This table covers 8 films with (100) faces. The columns give band gap and ionisation energy, calculated with PBE+U in SIESTA 5.4.2. These calculations start from structures relaxed with another method, PBE.

```
crystal         crystal structure    film  band gap (eV)  ionisation energy (eV)
MgTiO3(100)                  C2/m  12.7 Å          3.630                    7.32
HfTiO4(100)                 I-4m2   3.9 Å          4.014                    7.00
MgCoO2(100)                Pmn2_1   4.9 Å          0.767                    3.99
Mg2Ti3O8(100)                C2/m   9.7 Å          3.495                    6.02
NaCuO2(100)                  C2/m   8.6 Å          0.665                    5.72
Sr2HfTiO6(100)               I4/m  11.3 Å          3.195                    5.82
ZrTiO4(100)                Pmn2_1   5.9 Å          4.119                    7.27
SrTiO3(100)                I4/mcm   8.3 Å          2.748                    5.79
```

- MgTiO3(100) has the highest ionisation energy in the table, 7.32 eV. The lowest ionisation energy belongs to MgCoO2(100), with 3.99 eV.
- Sorted by band gap, the crystals show a mostly rising ionisation energy. A crystal with a larger band gap usually has a higher ionisation energy.
- Compare HfTiO4(100) and MgTiO3(100). For HfTiO4(100), the band gap is 4.014 eV, for MgTiO3(100) it is 3.630 eV. So the band gap of HfTiO4(100) is larger. But the ionisation energy of HfTiO4(100), 7.00 eV, is lower than that of MgTiO3(100), 7.32 eV.